Results for crystals that contain strontium: density and volume per atom

For 9 crystals that contain strontium, the density and volume per atom were calculated with SevenNet-l3i5, using SevenNet 0.13.0, and are summarised in the table. The mean atomic mass follows directly from the formula of each crystal and is not a calculated result.

| crystal | structure | density (g/cm³) | mean atomic mass (u) | volume per atom (Å³) |
|---|---|---|---|---|
| SrCaZrTiO6 | F-43m | 4.548 | 36.3 | 13.2 |
| Ba2SrTi3O9 | Cm | 5.469 | 43.3 | 13.2 |
| SrCu2As2 | P-3m1 | 5.692 | 72.9 | 21.3 |
| Sr2RuO4 | I4/mmm | 5.731 | 48.6 | 14.1 |
| Sr2ZrHfO6 | P4/mcc | 6.346 | 54.1 | 14.2 |
| Sr2CdReO6 | Fm-3m | 6.577 | 57.0 | 14.4 |
| BaSrHfTiO6 | I-4 | 6.697 | 54.7 | 13.6 |
| SrCaHf2O6 | P4/mmm | 6.883 | 58.1 | 14.0 |
| SrAg4Bi2 | R-3m | 8.834 | 133.9 | 25.2 |

Averaged over the 3 crystals that contain titanium, the volume per atom is 13.3 Å³. For the remaining crystals the average is 17.2 Å³. A general tendency is seen: as the mean atomic mass becomes higher, the volume per atom mostly becomes larger too. An exception is seen for BaSrHfTiO6 and Sr2RuO4: BaSrHfTiO6 has the higher mean atomic mass of the two (54.7 u against 48.6 u), yet its volume per atom is smaller (13.6 Å³ against 14.1 Å³). For SrCaHf2O6, a higher mean atomic mass is obtained than for Sr2ZrHfO6 (58.1 u against 54.1 u). Even so, the volume per atom of SrCaHf2O6 (14.0 Å³) is smaller than that of Sr2ZrHfO6 (14.2 Å³), so this pair runs counter to the tendency as well.

Some of the crystals considered exist only on paper. Calculations of this kind do not settle whether all of them can be made.